# C-axis phonon-limited electron mobility at 300 K and density for a set of crystals that contain germanium

We calculated the c-axis phonon-limited electron mobility at 300 K and density for 10 crystals that contain germanium using r2SCAN in VASP, and the results are gathered in the table. The mobility also draws on other calculations: HSE06 bands from VASP, and GGA electron–phonon couplings from Quantum ESPRESSO.

```
crystal  structure  c-axis phonon-limited electron mobility at 300 K (cm²/(V s))  density (g/cm³)
Si7Ge        P-4m2                                                         724.0              2.7
MgGeP2       P-4m2                                                         936.7              3.0
GeS2         I-42d                                                          20.9              3.1
AlGeP         P3m1                                                         379.1              3.4
MgGeN2       I-42d                                                         775.4              4.4
SiGe3        P-4m2                                                       19011.2              4.6
SiGe5         P3m1                                                        1518.1              4.9
BeGeN2       I-42d                                                         712.5              4.9
CdGeN2       I-42d                                                         812.2              6.7
HfGeO3         R3m                                                          49.8              7.1
```

At 19011.2 cm²/(V s), SiGe3 tops the table in c-axis phonon-limited electron mobility at 300 K, while GeS2 sits at the bottom with 20.9 cm²/(V s). If you sort the entries by density, the c-axis phonon-limited electron mobility at 300 K does not follow any clear pattern. The 3 crystals that contain silicon have a mean c-axis phonon-limited electron mobility at 300 K of 7084.4 cm²/(V s). The others average 526.7 cm²/(V s).